# Table of formation energy and degree of spin polarisation near the Fermi level for crystals that contain bismuth

Calculations with PBE in Quantum ESPRESSO 7.5 supplied the formation energy and degree of spin polarisation near the Fermi level shown below for 11 crystals that contain bismuth.

```
crystal,structure,formation energy (eV/atom),degree of spin polarisation (%)
MnFeBi2O6,P4/mmm,-1.18,42
Sr2MnReBi4,I-4m2,-0.08,14
VBiN2F2,Cmmm,-0.81,19
SrFe2Bi2,I4/mmm,0.02,11
LaRuBi2O6,R3,-1.50,98
CaFeCoBi2,I-4m2,0.04,58
TiCuBi,P6_3/mmc,0.10,16
BaSrCrBiO6,F-43m,-2.00,95
FeRuBi2O6,Cm,-0.97,76
Mn6GaBi,P-6m2,0.24,4
VBiO3,P4mm,-1.65,84
```

The degree of spin polarisation near the Fermi level ranges from 4 % for Mn6GaBi to 98 % for LaRuBi2O6. On the whole, the degree of spin polarisation near the Fermi level is lower where the formation energy is higher. One exception is CaFeCoBi2: its formation energy of 0.04 eV/atom is higher than the -0.08 eV/atom of Sr2MnReBi4, but its degree of spin polarisation near the Fermi level, 58 %, is higher than that of Sr2MnReBi4, 14 %. Among the entries, 5 crystals contain oxygen. Their mean degree of spin polarisation near the Fermi level is 79 %, while that of the others is 20 %.